# Formation energy and maximum zone-centre phonon frequency without LO shift of crystals that contain iridium

The table below lists the formation energy and maximum zone-centre phonon frequency without LO shift of 11 crystals that contain iridium, all calculated with PET-OMAD-S in UPET 0.3.1.

| crystal | formation energy (eV/atom) | max. phonon at Γ, no LO shift (cm⁻¹) |
|---|---|---|
| IrPb (R-3m) | 0.6053 | 154.70 |
| Au3Pd2Ir (C2/m) | 0.1139 | 193.89 |
| MgIrAs2 (R3m) | 0.0713 | 266.26 |
| GaIr2Bi (P-6m2) | 0.0448 | 174.89 |
| CuIrMo2 (Pmm2) | -0.0529 | 243.72 |
| Nb2PtIrMo4 (Pm) | -0.2158 | 278.15 |
| PdIrGe (P4/nmm) | -0.2933 | 285.94 |
| NbIr6Mo (P-6m2) | -0.4870 | 242.23 |
| Al3Ir (P6_3/mmc) | -0.6302 | 416.46 |
| ZrIr2 (cubic Laves) | -0.6755 | 265.09 |
| BaScIr6Si4 (P6/mmm) | -0.7212 | 512.35 |

Crystals with a higher maximum zone-centre phonon frequency without LO shift tend to have a lower formation energy, though there are exceptions. Exceptions exist. Take MgIrAs2: its maximum zone-centre phonon frequency without LO shift, 266.26 cm⁻¹, is higher than that of NbIr6Mo, 242.23 cm⁻¹. Yet its formation energy, 0.0713 eV/atom, is higher than that of NbIr6Mo, -0.4870 eV/atom. The same happens with PdIrGe and ZrIr2: PdIrGe has a higher maximum zone-centre phonon frequency without LO shift than ZrIr2 (285.94 cm⁻¹ vs. 265.09 cm⁻¹) but a higher formation energy (-0.2933 eV/atom vs. -0.6755 eV/atom). MgIrAs2 and ZrIr2 have nearly the same maximum zone-centre phonon frequency without LO shift (266.26 cm⁻¹ and 265.09 cm⁻¹), but their formation energy differs clearly: 0.0713 eV/atom against -0.6755 eV/atom. At the top end of the formation energy range sits IrPb with 0.6053 eV/atom, and at the bottom end sits BaScIr6Si4 with -0.7212 eV/atom.